# A table of net spin moment per atom and density of states near the Fermi level for crystals that contain platinum

For this part of the report we calculated the net spin moment per atom and density of states near the Fermi level of 10 crystals that contain platinum using PBEsol in VASP 6.6.1, and the results are collected in the table.

| crystal | structure | net moment per atom (μB) | DOS within 0.2 eV of the Fermi level (states/eV per atom) |
|---|---|---|---|
| GdInPt4 | F-43m | 1.2 | 0.57 |
| CoCu5AgPt | Pmm2 | 0.2 | 0.79 |
| MnFe6PdPt2 | P4mm | 1.7 | 0.89 |
| Fe2CoPt2Ru3 | Pmm2 | 0.7 | 1.20 |
| Co2Ni2Pt3Ru | P4mm | 0.5 | 1.22 |
| Fe3NiPtRu | P4mm | 1.5 | 1.31 |
| FePt | CsCl type | 1.7 | 1.39 |
| Ni2PdPt | Cmmm | 0.5 | 1.58 |
| NiPt3 | C2/c | 0.4 | 1.63 |
| SmGa3Pt | I-4m2 | 1.2 | 2.13 |

In this table we could not see any clear relation between the net spin moment per atom and the density of states near the Fermi level. Of all the crystals in the table, SmGa3Pt has the highest density of states near the Fermi level (2.13 states/eV per atom) and GdInPt4 the lowest (0.57 states/eV per atom).

Calculations like these do not tell us whether all of these crystals can actually be made, and some of them exist only on paper.